Calculated maximum atomic spin moment and gap between filled and empty levels of germanium vacancies

The following table reports calculated maximum atomic spin moment and gap between filled and empty levels for 6 germanium vacancies, obtained with PBEsol in SIESTA. Prior to these calculations, the crystal structures were relaxed with PBE.

| crystal | crystal structure | defect | max. spin moment of an atom (μB) | gap between filled and empty levels (eV) |
|---|---|---|---|---|
| Si2GeO6 | C2 | Ge vacancy, cell of 35 atoms | 0.89 | 0.085 |
| HfGeO4 | I4_1/a | Ge vacancy, cell of 23 atoms | 0.71 | 0.247 |
| SiGeO4 | Cc | Ge vacancy (site 1 of 2), cell of 23 atoms | 0.95 | 0.473 |
| Si2Ge3SnN8 | Pm | Ge vacancy (site 1 of 3), cell of 27 atoms | 0.96 | 0.035 |
| Ge3Sn3N8 | R3 | Ge vacancy, cell of 27 atoms | 0.81 | 0.018 |
| Ge3N4 | P6_3/m | Ge vacancy, cell of 41 atoms | 0.79 | 0.072 |

- With a maximum atomic spin moment of 0.96 μB, the Ge vacancy in Si2Ge3SnN8 stands at the upper end of the range, while the Ge vacancy in HfGeO4, at 0.71 μB, marks the lower end.
- The gap between filled and empty levels does not follow the maximum atomic spin moment in any clear way across the table.
- Averaged over the 3 crystals that contain silicon, the maximum atomic spin moment is 0.93 μB, against 0.77 μB for the others.